The table lists the densities of states near the Fermi level of 6 crystals that contain hafnium, calculated with r2SCAN+rVV10 in VASP. The geometries are those obtained from an earlier relaxation with PBE. The mean atomic mass is not a calculated result but follows directly from the chemical formula.

| crystal | DOS within 0.2 eV of the Fermi level (states/eV per atom) | mean atomic mass (u) |
|---|---|---|
| Ba3Hf3Al2P2 (P-4m2) | 1.344 | 106 |
| HfTaO4 (P-4m2) | 0.693 | 71 |
| HfTa3P2C2 (P3m1) | 0.588 | 101 |
| ZrHfTiN3 (P3m1) | 0.343 | 60 |
| HfTiSi4 (Amm2) | 0.210 | 56 |
| BaSrHfTaO6 (F-43m) | 0.207 | 68 |

Crystals with a higher density of states near the Fermi level tend to have a higher mean atomic mass as well. One deviation is found for HfTaO4 and HfTa3P2C2. The density of states near the Fermi level is 0.693 states/eV per atom for HfTaO4 and 0.588 states/eV per atom for HfTa3P2C2, while the mean atomic mass is 71 u and 101 u, so the mean atomic mass of HfTaO4 is lower despite its higher density of states near the Fermi level. Of all entries, Ba3Hf3Al2P2 has the highest density of states near the Fermi level, at 1.344 states/eV per atom, and BaSrHfTaO6 the lowest, at 0.207 states/eV per atom.